**Calculated formation energy, basal-plane product of resistivity and mean free path and density of states near the Fermi level for crystals that contain copper**

We ran PBE calculations in VASP 6.6.1 for 12 crystals that contain copper, and the table gives their formation energy, basal-plane product of resistivity and mean free path and density of states near the Fermi level.

| crystal | structure | formation energy (eV/atom) | basal-plane product of resistivity and mean free path (×10⁻¹⁶ Ω m²) | DOS within 0.2 eV of the Fermi level (states/eV per atom) |
|---|---|---|---|---|
| Al2Cu | I4/mcm | -0.1626 | 7.9 | 0.35 |
| CuSn | NiAs type | -0.0294 | 8.6 | 0.33 |
| In2Cu | CdI2 type | 0.1011 | 8.6 | 0.35 |
| Al3Cu | R-3m | -0.0627 | 6.6 | 0.36 |
| Co3Cu2 | P-3m1 | 0.5602 | 9.6 | 1.32 |
| AlCu3Pt | R3m | -0.1167 | 7.5 | 0.38 |
| Al4CuIr | I422 | -0.4278 | 9.9 | 0.39 |
| CuBi | NiAs type | 0.0945 | 8.7 | 0.42 |
| Al2NiCu | P-6m2 | -0.3146 | 10.6 | 0.39 |
| NiCuRu | P3m1 | 0.1650 | 5.4 | 1.21 |
| TiCu | P3m1 | 0.0944 | 12.7 | 1.11 |
| Co2CuAg | P3m1 | 0.2092 | 7.8 | 0.59 |

We see no clear relation between the basal-plane product of resistivity and mean free path and the formation energy here. TiCu tops the table in basal-plane product of resistivity and mean free path with 12.7 ×10⁻¹⁶ Ω m², while NiCuRu comes last with 5.4 ×10⁻¹⁶ Ω m².